## Calculated elastic constant C44, transverse speed of sound and band gap of crystals that contain phosphorus

Below are 14 crystals that contain phosphorus with their elastic constant C44, transverse speed of sound and band gap. We computed them with PBEsol, using Quantum ESPRESSO.

| crystal | structure | C44 (GPa) | transverse speed of sound (km/s) | band gap (eV) |
|---|---|---|---|---|
| B4AsPN2 | P-42m | 224.3 | 6.9 | 0.0 |
| InB2PN2 | I-4m2 | 128.2 | 4.8 | 0.0 |
| Ga2BP3 | I-4m2 | 81.8 | 4.1 | 0.5 |
| CaRu2P2 | I4/mmm | 76.5 | 3.8 | 0.0 |
| YRu2P2 | I4/mmm | 93.4 | 3.8 | 0.0 |
| Al3As2P | I-4m2 | 53.8 | 3.6 | 1.3 |
| InBP2 | R3m | 41.0 | 3.1 | 0.0 |
| In3BP4 | P-43m | 53.1 | 2.9 | 0.5 |
| Mg3GaP | Pm-3m | 13.6 | 2.8 | 0.0 |
| AlGa2Sb2P | I-4m2 | 42.0 | 2.7 | 0.5 |
| Ir2P | antifluorite | 52.5 | 2.5 | 0.0 |
| Sr2AuP | Heusler | 24.3 | 2.2 | 0.5 |
| BPSe4 | I-4 | 33.7 | 2.1 | 0.9 |
| Cu3PSe4 | P-43m | 32.7 | 2.1 | 0.0 |

Crystals with a higher transverse speed of sound mostly have a higher elastic constant C44 as well. The trend fails for Mg3GaP and BPSe4. Mg3GaP has the higher transverse speed of sound of the two, 2.8 km/s against 2.1 km/s. Still, its elastic constant C44 is lower, at 13.6 GPa against 33.7 GPa.

PBEsol usually gives band gaps smaller than those measured.